### Computed density of states near the Fermi level, maximum atomic spin moment and work function of films that contain cobalt

For 10 films that contain cobalt, we calculated density of states near the Fermi level, maximum atomic spin moment and work function with PBEsol as implemented in SIESTA 5.4.2, and the results are collected below. The crystal structures had been relaxed beforehand, using PBE.

```
crystal          crystal structure    film  DOS within 0.2 eV of the Fermi level (states/eV per atom)  max. spin moment of an atom (μB)  work function (eV)
BeCo(110)                CsCl type  11.0 Å                                                        1.0                               1.0                 4.9
AlCoAg(11-20)                 P3m1   7.0 Å                                                        0.8                               1.6                 4.1
Co2PdPt(110)                  Pmmm   6.5 Å                                                        1.2                               2.0                 5.1
FeCoB2(010)                 Pmc2_1   3.9 Å                                                        0.9                               2.6                 4.5
Co2Rh(10-10)             CdI2 type   4.5 Å                                                        1.4                               2.0                 4.5
Al2CoPtRu2(110)               P4mm   8.2 Å                                                        1.0                               1.3                 4.8
CoNiSi(110)           half-Heusler   7.6 Å                                                        1.1                               0.9                 4.3
Al2CoNi(110)                P4/mmm   8.2 Å                                                        0.6                               0.3                 4.7
CoCu(11-20)                WC type   6.2 Å                                                        1.2                               1.9                 4.2
MnCoGe(11-20)             P6_3/mmc   4.1 Å                                                        0.9                               3.1                 4.5
```

- Of all entries, MnCoGe(11-20) has the largest maximum atomic spin moment, at 3.1 μB, and Al2CoNi(110) the smallest, at 0.3 μB.
- In this table, the density of states near the Fermi level and the maximum atomic spin moment show no clear relation to each other.
- If we split the table, the 3 crystals that contain aluminium average 1.1 μB in maximum atomic spin moment, the remaining ones 1.9 μB.